Films with (11-20) faces, mean nearest-neighbour distance and work function

Calculated with PBEsol in VASP 6.6.1, the mean nearest-neighbour distance and work function of 9 films with (11-20) faces are listed here.

| crystal | crystal structure | film | mean nearest-neighbour distance (Å) | work function (eV) |
|---|---|---|---|---|
| AlCuAg2(11-20) | P3m1 | 5.7 Å | 2.52 | 4.2 |
| ZrSiC2(11-20) | R3m | 4.9 Å | 1.93 | 3.6 |
| Al3Ni(11-20) | R-3m | 8.4 Å | 2.48 | 4.2 |
| ZrAs(11-20) | P6_3/mmc | 3.8 Å | 2.62 | 4.6 |
| KNbS2(11-20) | P6_3/mmc | 5.1 Å | 2.59 | 3.2 |
| TaHgS2(11-20) | R-3m | 6.6 Å | 2.46 | 5.0 |
| Sb(11-20) | – | 11 Å, Sb at the surface | 2.84 | 4.4 |
| TaNbC(11-20) | P3m1 | 6.2 Å | 2.10 | 3.6 |
| Zr(11-20) | hcp | 11.1 Å | 3.03 | 3.2 |

No clear link between mean nearest-neighbour distance and work function appears here.